### Crystals of the CsCl type that contain cobalt compared by lattice parameter a, maximum atomic spin moment and density

The table lists the lattice parameter a, maximum atomic spin moment and density of 7 crystals of the CsCl type that contain cobalt, calculated with HSE06 in the unnamed code.

```
crystal  a (Å)  max. spin moment of an atom (μB)  density (g/cm³)
CoSi      2.76                             1.085             6.88
ZrCo      3.24                             1.768             7.32
VCo       2.91                             1.853             7.43
FeCo      2.87                             3.342             8.07
CoNi      2.84                             2.163             8.50
CoMo      3.00                             2.021             9.53
CoW       3.01                             2.021            14.84
```

The largest maximum atomic spin moment belongs to FeCo, the smallest to CoSi. Crystals with a higher density mostly have a larger maximum atomic spin moment. CoW runs against this: its density is higher than that of FeCo (14.84 g/cm³ against 8.07 g/cm³), but its maximum atomic spin moment is smaller (2.021 μB against 3.342 μB).